## Computed mean nearest-neighbour distances for crystals of three elements

The following table gives the mean nearest-neighbour distances of 10 crystals of three elements, as calculated with PBEsol in GPAW 26.7.0. Unlike the other columns, the mean atomic mass was derived from the formula of each crystal rather than calculated.

| crystal | structure | mean atomic mass (u) | mean nearest-neighbour distance (Å) |
|---|---|---|---|
| MoAsP | Cm | 67.3 | 2.447 |
| Ta4BC | I422 | 124.4 | 2.429 |
| Na6PN | P-6m2 | 22.9 | 2.640 |
| La2NiO4 | I4/mmm | 57.2 | 2.179 |
| CeHf3O8 | Pm-3m | 67.0 | 2.211 |
| Li2CuSn | F-43m | 49.0 | 2.698 |
| MgCd3O4 | P-4m2 | 53.2 | 2.113 |
| Zn2BeS3 | P3m1 | 39.3 | 2.207 |
| MnNi2Pt | Pmm2 | 91.9 | 2.527 |
| TiPtSi2 | Pmn2_1 | 74.8 | 2.544 |

The mean nearest-neighbour distance did not follow the mean atomic mass in any recognizable way among these crystals. Among these crystals, MgCd3O4 had the smallest mean nearest-neighbour distance (2.113 Å) and Li2CuSn the largest (2.698 Å).